# Computed density and lattice parameter a for a set of crystals of space group P3m1 that contain sulfur

Listed below are 10 crystals of space group P3m1 that contain sulfur with their density and lattice parameter a, calculated in UPET at the PET-OMAD-S+D3(BJ) level.

```
crystal,density (g/cm³),a (Å)
Cd6TeSe3S2,5.652,4.237
Cd4SeS3,5.228,4.123
Cd4Hg2SeS5,6.103,4.120
MgCdS2,3.632,4.034
ZnCd2HgS4,5.647,3.994
Zn6TeSe3S2,5.291,3.923
Zn3SeS2,4.781,3.813
Al2Ga5InS8,3.870,3.563
Al4SeS3,2.771,3.552
W2Mo2TeS7,7.354,3.151
```

Within this table, knowing the lattice parameter a of a crystal does not indicate its density. The lattice parameter a of MgCdS2, 4.034 Å, is close to that of ZnCd2HgS4, 3.994 Å. Their densities differ clearly: 3.632 g/cm³ against 5.647 g/cm³.